# Computed defect formation energy and maximum shift of a host atom for a set of point defects in crystals that contain antimony

The table below summarises the defect formation energy and maximum shift of a host atom of 11 point defects in crystals that contain antimony. All values were obtained from LDA calculations performed in VASP 6.6.1.

| crystal | crystal structure | defect | defect formation energy (eV) | max. shift of a host atom (Å) |
|---|---|---|---|---|
| AlGaIn2SbAs3 | Pm | In-on-Sb antisite, cell of 32 atoms | 1.2 | 0.452 |
| BiSb3Te4S2 | Cm | Te-on-S antisite (3-fold site), cell of 30 atoms | 0.3 | 0.103 |
| GaInSb2 | P3m1 | In-on-Ga antisite (site 3 of 3), cell of 36 atoms | 0.0 | 0.153 |
| LiZnSb | P6_3mc | Zn interstitial, cell of 25 atoms | 1.8 | 2.161 |
| Ga3SbAsP | P3m1 | As-on-P antisite, cell of 24 atoms | 0.0 | 0.062 |
| AlGa3In2Sb6 | P3m1 | Al-on-In antisite (site 1 of 2), cell of 36 atoms | -0.2 | 0.116 |
| BiSb3Te6 | – | Te vacancy (site 3 of 6), sheet, cell of 19 atoms | 1.8 | 0.304 |
| Al5GaSb4As2 | C2 | Sb vacancy (next to 3 Al and 1 Ga), cell of 35 atoms | 3.0 | 0.737 |
| AlInSbP | R3m | In-on-Al antisite, cell of 28 atoms | 0.2 | 0.158 |
| Ga3Sb2As | P3m1 | As vacancy, +3% biaxial strain in the (0001) plane, cell of 23 atoms | 2.6 | 0.824 |
| Ga2SbAs | P-4m2 | Ga vacancy (next to 4 As), cell of 23 atoms | 3.1 | 0.243 |

The Ga vacancy in Ga2SbAs shows the highest defect formation energy of the set (3.1 eV). At the other end lies the Al-on-In antisite in AlGa3In2Sb6, with -0.2 eV. On the whole, the data show a positive tendency, with a higher defect formation energy mostly found alongside a larger maximum shift of a host atom. Comparing the Zn interstitial in LiZnSb with the Ga vacancy in Ga2SbAs illustrates a departure from the trend. With a maximum shift of a host atom of 2.161 Å against 0.243 Å, the Zn interstitial in LiZnSb might be expected to follow the pattern, yet its defect formation energy of 1.8 eV is lower than the 3.1 eV found for the Ga vacancy in Ga2SbAs. The tendency is broken too by the In-on-Ga antisite in GaInSb2 relative to the Te-on-S antisite in BiSb3Te4S2: despite the larger maximum shift of a host atom of the In-on-Ga antisite in GaInSb2 (0.153 Å, against 0.103 Å for the Te-on-S antisite in BiSb3Te4S2), the defect formation energy of the In-on-Ga antisite in GaInSb2 (0.0 eV) is lower than that of the Te-on-S antisite in BiSb3Te4S2 (0.3 eV). Energies are quoted for neutral defects, with the pure elements serving as the reference for exchanged atoms.